### Table of crystals of the CdI2 type with lattice parameter a, density of states near the Fermi level and Fermi velocity

The numbers below are calculated, not measured: lattice parameter a, density of states near the Fermi level and Fermi velocity for 7 crystals of the CdI2 type, obtained with PBEsol in the unnamed code. The mean atomic mass is listed for reference. It is fixed by the composition, not computed.

```
crystal  a (Å)  DOS within 0.2 eV of the Fermi level (states/eV per atom)  mean atomic mass (u)  mean Fermi velocity (×10⁵ m/s)
Pd2Rh    2.722                                                       1.88                 105.2                             3.0
RuMo2    4.344                                                       1.31                  97.7                             4.0
Nb2B     3.159                                                       0.67                  65.5                             3.9
Zr2S     3.516                                                       0.46                  71.5                             3.3
LiCu2    2.525                                                       0.29                  44.7                             9.4
CdSi2    3.704                                                       0.25                  56.2                            10.6
SrSi2    3.958                                                       0.24                  47.9                             6.2
```

The density of states near the Fermi level ranges from 0.24 states/eV per atom for SrSi2 up to 1.88 states/eV per atom for Pd2Rh. On the whole, mean atomic mass and density of states near the Fermi level rise together here. Where the mean atomic mass is higher, the density of states near the Fermi level is usually higher as well. Zr2S and Nb2B go against the trend. The mean atomic mass is higher for Zr2S (71.5 u versus 65.5 u), but the density of states near the Fermi level of Zr2S (0.46 states/eV per atom) is lower than that of Nb2B (0.67 states/eV per atom).